The table holds calculated surface energy and mean nearest-neighbour distance. It covers 12 films with (001) faces. The method is SevenNet-l3i5, and the program is SevenNet.

| crystal | crystal structure | film | surface energy (J/m²) | mean nearest-neighbour distance (Å) |
|---|---|---|---|---|
| GaInO3(001) | C2/m | 17.7 Å | 1.244 | 1.9162 |
| ZrO2(001) | P2_1/c | 5.2 Å | 0.997 | 2.0063 |
| Sr2AgO4(001) | I4/mmm | 12.5 Å | 0.553 | 2.1929 |
| CrP(001) | Pnma | 5.9 Å | 1.881 | 2.2579 |
| TiCoSi(001) | Pnma | 10.2 Å | 2.281 | 2.3678 |
| PdSi(001) | Pnma | 12.4 Å | 1.224 | 2.4492 |
| Ni3Pd2(001) | C2/m | 10.9 Å | 2.018 | 2.4814 |
| CoPt(001) | P2/m | 6.5 Å | 1.999 | 2.5697 |
| MnS(001) | rock salt | 5.1 Å | 0.199 | 2.5733 |
| Mo(001) | bcc | 9.4 Å | 3.537 | 2.6421 |
| TiW2(001) | Fmmm | 13.3 Å | 2.953 | 2.6798 |
| AgBr(001) | rock salt | 14.6 Å | 0.096 | 2.8806 |

The mean nearest-neighbour distance ranges from 1.9162 Å for GaInO3(001) to 2.8806 Å for AgBr(001). In this table, mean nearest-neighbour distance and surface energy show no clear relation. Compare CoPt(001) with MnS(001). Their mean nearest-neighbour distances nearly match, at 2.5697 Å and 2.5733 Å. Their surface energies do not, at 1.999 J/m² and 0.199 J/m².